## Longitudinal speed of sound, density and bulk modulus for a set of crystals of two elements

We used LAMMPS with EAM to calculate the longitudinal speed of sound, density and bulk modulus of 9 crystals of two elements. The table shows the values.

| crystal | longitudinal speed of sound (km/s) | density (g/cm³) | bulk modulus (GPa) |
|---|---|---|---|
| MgAg2 (cubic Laves) | 4.113 | 6.800 | 78.5 |
| Al7Ag (Fm-3m) | 5.782 | 3.700 | 88.2 |
| Fe3Au (Cu3Au type) | 3.982 | 11.699 | 131.0 |
| CoAg (NiAs type) | 4.716 | 9.687 | 149.4 |
| Ta2Ni (I4/mcm) | 3.921 | 15.085 | 164.5 |
| TaPd8 (I4/mmm) | 4.120 | 12.573 | 169.4 |
| FeCo7 (Cmm2) | 5.479 | 8.716 | 181.4 |
| Ta6W (Fmmm) | 4.243 | 17.075 | 206.0 |
| TaFe2 (cubic Laves) | 5.295 | 12.430 | 224.2 |

Crystals with a higher bulk modulus mostly have a higher density as well. An exception is FeCo7. Its bulk modulus is higher than that of Fe3Au (181.4 GPa against 131.0 GPa), but its density is lower: 8.716 g/cm³ against 11.699 g/cm³. The 3 crystals that contain silver have a mean density of 6.729 g/cm³. The others have a mean of 12.930 g/cm³. The density ranges from 3.700 g/cm³ for Al7Ag to 17.075 g/cm³ for Ta6W.